Listed are 11 films with (110) faces with their minimum direct gap, mean nearest-neighbour distance, electron affinity and surface energy, each calculated with PBEsol in GPAW 26.7.0.

| crystal | crystal structure | film | minimum direct gap (eV) | mean nearest-neighbour distance (Å) | electron affinity (eV) | surface energy (J/m²) |
|---|---|---|---|---|---|---|
| ZnO(110) | zinc blende | 8.1 Å | 1.214 | 1.9163 | 4.8 | 1.056 |
| CuBS2(110) | I-42d | 5.3 Å | 1.109 | 1.9481 | 4.6 | 0.444 |
| CdO(110) | zinc blende | 3.6 Å | 0.983 | 2.0727 | 4.8 | 0.730 |
| MgGeAs2(110) | I-42d | 4.2 Å | 1.159 | 2.3982 | 4.3 | 0.565 |
| AlAs(110) | zinc blende | 14.2 Å | 1.324 | 2.4471 | 4.6 | 0.817 |
| GaAs(110) | zinc blende | 16.3 Å | 0.862 | 2.4533 | 4.1 | 0.697 |
| Cd3SeS2(110) | Cmc2_1 | 18.8 Å | 1.295 | 2.5155 | 4.6 | 0.358 |
| ZnTe(110) | zinc blende | 4.3 Å | 2.362 | 2.5519 | 3.0 | 0.288 |
| NaCl(110) | rock salt | 11.9 Å | 4.374 | 2.7352 | 1.9 | 0.351 |
| LiI(110) | rock salt | 8.4 Å | 3.718 | 2.7673 | 2.1 | 0.216 |
| CsI(110) | CsCl type | 15.9 Å | 3.472 | 3.8740 | 1.5 | 0.130 |

Of the crystals listed, NaCl(110) has the largest minimum direct gap, at 4.374 eV, and GaAs(110) the smallest minimum direct gap, at 0.862 eV. A larger minimum direct gap mostly goes with a larger mean nearest-neighbour distance.

The tendency does not hold for ZnO(110) and GaAs(110): the minimum direct gap of ZnO(110) is larger (1.214 eV against 0.862 eV), but its mean nearest-neighbour distance, 1.9163 Å, is smaller than that of GaAs(110), 2.4533 Å. Averaged over the 3 crystals that contain arsenic, the minimum direct gap is 1.115 eV, against 2.316 eV for the rest.